Data on effective electron mass, effective hole mass and band gap for crystals of three elements

The table lists effective electron mass, effective hole mass and band gap for 9 crystals of three elements, calculated with mBJ in VASP. Structures: relaxed with PBE prior to the calculations reported here.

```
crystal          electron mass (mₑ)  hole mass (mₑ)  band gap (eV)
Al4SbAs3 (Amm2)               0.177             0.3          1.444
Al4AsP3 (P-4m2)               0.354             0.4          2.196
ScInN2 (R-3m)                 0.863             0.5          2.761
YIn2N3 (Immm)                 0.155             0.5          1.281
CsAu3S2 (P-3m1)               0.498             0.8          3.016
Al6P5N (C222)                 0.340             0.8          1.923
Si3Ge3N8 (Imm2)               0.390             0.9          3.402
Zn6CdO7 (Imm2)                0.324             0.9          2.146
TaSbO5 (Cmmm)                 0.295             2.8          2.129
```

The table shows a tendency for the effective electron mass to be larger in crystals whose band gap is larger. The tendency does not hold in every case. Compare Si3Ge3N8 and ScInN2: the former has the larger band gap (3.402 eV against 2.761 eV), but its effective electron mass is smaller (0.390 mₑ against 0.863 mₑ).